Band gaps of crystals that contain oxygen

Calculated values only: band gaps of 17 crystals that contain oxygen, obtained with FLEUR at the PBE level. All calculations start from structures relaxed with r2SCAN. Mean atomic mass follows from the chemical formula alone and is given for comparison.

| crystal | structure | mean atomic mass (u) | band gap (eV) |
|---|---|---|---|
| SrCaSn2O6 | P4/mmm | 46 | 1.581 |
| ZrTi3O8 | Pmmm | 30 | 1.832 |
| CoO | rock salt | 37 | 0.000 |
| ZrAl2PbO6 | I-42m | 45 | 1.953 |
| TiNbPb2O6 | P4/mmm | 65 | 0.000 |
| HfPbO3 | cubic perovskite | 87 | 2.471 |
| Ba2LuCu3O6 | P4/mmm | 61 | 0.000 |
| LaAgO3 | cubic perovskite | 59 | 0.000 |
| Nb2SnO6 | P-3m1 | 45 | 1.190 |
| LaLuMgO4 | I4mm | 57 | 2.933 |
| SrZrAl2O6 | P4/mmm | 33 | 1.759 |
| ZrNbO4 | P-4m2 | 41 | 0.000 |
| LaYZr2O7 | Imma | 47 | 3.438 |
| Sr2TiNbO6 | P4/mmm | 41 | 0.000 |
| LaAlO3 | R-3c | 43 | 3.885 |
| PdO | wurtzite | 61 | 0.000 |
| PbZrO3 | P4mm | 69 | 2.224 |

Averaged over the 4 crystals that contain lanthanum, the band gap is 2.564 eV, against 1.001 eV for the rest. Within this set, the band gap cannot be read off from the mean atomic mass.